For 8 crystals that contain manganese, the table gives the density, formation energy and net spin moment per atom as we calculate them with PBEsol, using Quantum ESPRESSO 7.5. The formula alone gives the mean atomic mass, so this column is not a calculated result.

```
crystal	structure	density (g/cm³)	formation energy (eV/atom)	mean atomic mass (u)	net moment per atom (μB)
MnFe2	Fmmm	8.58	0.06	56	1.658
Mn3Zn4Pt	Cmmm	9.77	-0.08	78	1.149
MnCoSi	Pnma	6.88	-0.47	47	1.101
Mn4Zn5Ni	Cmmm	8.11	0.05	61	1.085
Ta2Mn2O7	Fd-3m	7.27	-2.25	53	0.909
MnCrN2F2	Cmm2	4.54	-0.98	29	0.833
La4Mn3FeSi4	I-42m	6.27	-0.53	74	0.421
CsRbMnHgF6	F-43m	4.94	-2.37	59	0.300
```

The formation energy tends to rise with the net spin moment per atom: where the net spin moment per atom is larger, the formation energy is mostly higher too. Ta2Mn2O7 and La4Mn3FeSi4 go against this tendency. The net spin moment per atom of Ta2Mn2O7 is larger (0.909 μB against 0.421 μB), yet its formation energy is lower (−2.25 eV/atom against −0.53 eV/atom). CsRbMnHgF6 gives the smallest net spin moment per atom we find in this table, 0.300 μB, while MnFe2 gives the largest net spin moment per atom, 1.658 μB.